# Calculated values for crystals that contain arsenic: maximum atomic spin moments

Collected below are the maximum atomic spin moments of 12 crystals that contain arsenic, obtained from r2SCAN calculations carried out with VASP 6.6.1. The structures used here are those obtained from a preceding relaxation with PBE+U. As for the mean atomic mass, it follows from the formula alone and is not a product of the calculations.

| crystal | max. spin moment of an atom (μB) | mean atomic mass (u) |
|---|---|---|
| Cr2Tl2As2O7 (P1) | 2.9 | 59.6 |
| CoPb2As2O8 (C2/m) | 2.7 | 57.8 |
| BaNi2As2O8 (R-3) | 1.7 | 41.0 |
| CsVAs2O8 (C2/m) | 0.0 | 38.5 |
| CsNi2As6O18 (Cm) | 1.9 | 36.6 |
| SrMn2As2O8 (R-3) | 4.5 | 36.6 |
| Co2CuAs2O8 (P1) | 2.8 | 35.3 |
| Co2NiAs2O8 (P2_1/c) | 2.7 | 35.0 |
| NaNiAsO4 (R-3) | 1.7 | 31.5 |
| Mg2NiAs2O8 (P2_1/c) | 1.7 | 29.6 |
| MnAs2F12 (I-42d) | 4.7 | 28.9 |
| LiMn2AsO6 (Cmm2) | 2.9 | 28.8 |

- The maximum atomic spin moment gives little indication of the mean atomic mass here.
- The largest maximum atomic spin moment in the table, 4.7 μB, belongs to MnAs2F12, whereas CsVAs2O8 has the smallest, 0.0 μB.
- Splitting the table, one finds a mean maximum atomic spin moment of 4.0 μB among the 3 crystals that contain manganese and of 2.0 μB among the others.

It should be kept in mind that calculations like these cannot tell whether all of the crystals can be made. Several exist only on paper.